Crystals of space group Pm: calculated mean nearest-neighbour distance, density and band gap

Here we gather the calculated mean nearest-neighbour distance, density and band gap of 10 crystals of space group Pm. Every value was obtained with PBEsol using Quantum ESPRESSO 7.5.

| crystal | mean nearest-neighbour distance (Å) | density (g/cm³) | band gap (eV) |
|---|---|---|---|
| ZrTi3O8 | 1.855 | 2.9 | 2.95 |
| Be3CdO4 | 1.660 | 4.5 | 1.72 |
| AlGaAsP | 2.392 | 3.9 | 1.11 |
| Ca12AsP3N4 | 2.490 | 2.9 | 1.07 |
| In4TeSeS2 | 2.603 | 5.9 | 0.42 |
| ZrHf3Ti2N6 | 2.177 | 10.3 | 0.00 |
| TaNbW2Si6Ge2 | 2.633 | 9.3 | 0.00 |
| TiPd2IrSi4 | 2.460 | 8.3 | 0.00 |
| CoNi2PtSi2Ge2 | 2.310 | 9.1 | 0.00 |
| MnFe3NiPt | 2.413 | 11.3 | 0.00 |

- Among the crystals in the table, 3 contain silicon. Their mean band gap is 0.00 eV, whereas the mean for the others is 1.04 eV.
- On the whole, the density and the band gap move in opposite directions: where the density is higher, the band gap is mostly smaller, with some exceptions.
- A counterexample is provided by Be3CdO4, whose density of 4.5 g/cm³ is higher than the 2.9 g/cm³ of Ca12AsP3N4, while its band gap (1.72 eV) is nevertheless larger than the 1.07 eV of Ca12AsP3N4.